This table gives the ionisation energy, electron affinity and minimum direct gap for 10 films that contain cadmium. The values come from calculations with HSE06@PBE, done in GPAW. All structures had first been relaxed with PBEsol.

\begin{tabular}{lrrrrr}
\hline
crystal & crystal structure & film & ionisation energy (eV) & electron affinity (eV) & minimum direct gap (eV) \\
\hline
ZnCdSe2(11-20) & R3m & 6.2 Å & 6.25 & 3.704 & 2.54 \\
CdPbS2(11-20) & R-3m & 8.0 Å & 5.32 & 3.297 & 2.38 \\
MgCdTeS(11-20) & – & 8 Å, Te at the surface & 5.50 & 3.406 & 2.09 \\
Zn3CdO4(11-20) & P3m1 & 4.9 Å & 7.27 & 4.390 & 2.88 \\
SrCd2As2(10-11) & P-3m1 & 10.2 Å & 4.20 & 2.943 & 1.25 \\
CdS(10-10) & wurtzite & 7.1 Å & 6.56 & 4.043 & 2.52 \\
CdPbSeS(11-20) & R3m & 8.1 Å & 5.29 & 3.400 & 2.27 \\
Cd2PI(11-20) & R3m & 8.7 Å & 5.77 & 3.621 & 2.15 \\
CdSe(11-20) & wurtzite & 10.8 Å & 6.32 & 4.125 & 2.19 \\
MgCdSeS(11-20) & R3m & 8.3 Å & 6.67 & 3.655 & 3.02 \\
\hline
\end{tabular}

The electron affinity is largest for Zn3CdO4(11-20), with 4.390 eV. It is smallest for SrCd2As2(10-11), with 2.943 eV. The table shows a link between the two properties. A higher ionisation energy mostly comes with a larger electron affinity. Compare MgCdSeS(11-20) with CdSe(11-20). The ionisation energy is higher for MgCdSeS(11-20) (6.67 eV) than for CdSe(11-20) (6.32 eV). Still, the electron affinity of MgCdSeS(11-20) is smaller, at 3.655 eV against 4.125 eV.